Gap between filled and empty levels and maximum atomic spin moment of point defects in crystals that contain lead, calculated

Scope: 6 point defects in crystals that contain lead. Quantities: gap between filled and empty levels and maximum atomic spin moment. All were calculated with PBEsol in CP2K 2026.2. Structures were not relaxed in these runs. They had been relaxed earlier with r2SCAN.

| crystal | crystal structure | defect | gap between filled and empty levels (eV) | max. spin moment of an atom (μB) |
|---|---|---|---|---|
| PbTe | rock salt | Mn-doped, cell of 32 atoms | 0.506 | 4.8 |
| CrPb2O5 | C2/m | Cr-on-Pb antisite (5-fold site), cell of 32 atoms | 0.205 | 3.0 |
| PbTiO3 | P4mm | Mn-doped, cell of 40 atoms | 1.265 | 2.8 |
| ZrTi2Pb3O9 | Pm | 5.56% N | 0.000 | 0.7 |
| PbSb2O6 | P-31m | W-doped, cell of 54 atoms | 0.000 | 0.6 |
| PbSe | rock salt | Pb interstitial, cell of 33 atoms | 0.000 | 0.0 |

In most cases, a larger gap between filled and empty levels goes with a larger maximum atomic spin moment. Compare Mn-doped PbTiO3 and Mn-doped PbTe. Gap between filled and empty levels: 1.265 eV and 0.506 eV. Maximum atomic spin moment: 2.8 μB and 4.8 μB. So Mn-doped PbTiO3 has the larger gap between filled and empty levels but the smaller maximum atomic spin moment.